The table gives calculated values for 9 crystals of four elements. It shows the Debye temperature and bulk modulus. We used PET-OMAD-S in UPET for all of them.

| crystal | structure | elastic Debye temperature (K) | bulk modulus (GPa) |
|---|---|---|---|
| Mg2Hg2Te3Se | Fmm2 | 142.47 | 38.98 |
| TlCd2AgSe4 | I-42m | 173.17 | 49.22 |
| Ge2SnSe2S | P3m1 | 250.48 | 45.97 |
| Ca4In4Sb3As | R3m | 255.35 | 38.83 |
| Hf2Si4Ge3C3 | P3m1 | 297.98 | 108.61 |
| Na2LiY3S6 | C2/m | 345.94 | 47.04 |
| YScIn4N6 | Cm | 348.15 | 128.48 |
| K2TaNbO6 | Fm-3m | 627.97 | 185.38 |
| ScAl2GaN4 | R-3m | 889.26 | 232.43 |

In the table, the bulk modulus ranges from 38.83 GPa for Ca4In4Sb3As to 232.43 GPa for ScAl2GaN4. So ScAl2GaN4 has the highest bulk modulus and Ca4In4Sb3As the lowest bulk modulus. Crystals with a higher Debye temperature mostly have a higher bulk modulus as well. This is a trend, not a strict rule.

The trend does not hold for Ca4In4Sb3As and TlCd2AgSe4. Ca4In4Sb3As has a Debye temperature of 255.35 K and TlCd2AgSe4 one of 173.17 K. Still, the bulk modulus of Ca4In4Sb3As is lower: 38.83 GPa against 49.22 GPa. We split the table into two groups. The 3 crystals that contain selenium have a mean bulk modulus of 44.72 GPa. The others average 123.46 GPa.